Below are band gap and density of 15 crystals that contain oxygen, calculated with r2SCAN using VASP.

```
crystal     structure  band gap (eV)  density (g/cm³)
SiO2           P6_422            6.3              2.4
H7ClO3             Cc            5.9              1.4
HfO2           P2_1/c            4.6             10.2
LaH3O3         P6_3/m            4.2              4.4
H5ClO2         P2_1/c            5.9              1.6
Sn3O       Cu3Au type            0.0              7.2
La2O3           P-3m1            4.3              6.6
YbBiSb2O4      P4/mmm            0.0              7.8
KTaO3            R-3m            0.6              7.0
SiO2            I-43m            6.3              1.7
TiO2             Pbca            2.7              4.1
SrO         NiAs type            3.5              5.1
PbSbBrO2         Cmcm            2.3              7.3
Ag2O            Pn-3m            0.2              7.2
CeO2             Imm2            2.1              7.1
```

Crystals with a larger band gap mostly have a lower density. An exception: HfO2 has a larger band gap than KTaO3 (4.6 eV, 0.6 eV), and still its density is higher (10.2 g/cm³, 7.0 g/cm³). The density averages 2.5 g/cm³ over the 3 crystals that contain hydrogen and 6.1 g/cm³ over the rest. HfO2 has the highest density (10.2 g/cm³), H7ClO3 the lowest (1.4 g/cm³).